8 single layers, each with its mean nearest-neighbour distance, band gap, density of states near the Fermi level and energy above the bulk. The numbers come from my rev-vdW-DF2 calculations in CP2K.

\begin{tabular}{lrrrr}
\hline
crystal & mean nearest-neighbour distance (Å) & band gap (eV) & DOS within 0.2 eV of the Fermi level (states/eV per atom) & energy above the bulk (J/m²) \\
\hline
ReMoSe2S2 & 2.44 & 0.00 & 0.49 & 0.46 \\
TaSnS4 & 2.50 & 0.00 & 0.42 & 0.38 \\
TaSnSe2S2 & 2.53 & 0.00 & 0.36 & 0.34 \\
HfSnSeS3 & 2.58 & 0.00 & 0.13 & 0.35 \\
TaAsCl & 2.60 & 0.00 & 0.50 & 0.45 \\
HfSnSe2S2 & 2.60 & 0.00 & 0.23 & 0.33 \\
ZrSnSe2S2 & 2.64 & 0.00 & 0.18 & 0.33 \\
PtTe & 2.65 & 0.00 & 0.65 & 0.65 \\
\hline
\end{tabular}

I split the table: 5 crystals contain tin, with a mean energy above the bulk of 0.35 J/m². The rest have a mean of 0.52 J/m². The density of states near the Fermi level and the energy above the bulk tend to rise together in this table. HfSnSe2S2 and HfSnSeS3 go against this. HfSnSe2S2 has the higher density of states near the Fermi level (0.23 states/eV per atom against 0.13 states/eV per atom), yet its energy above the bulk is lower: 0.33 J/m² against 0.35 J/m².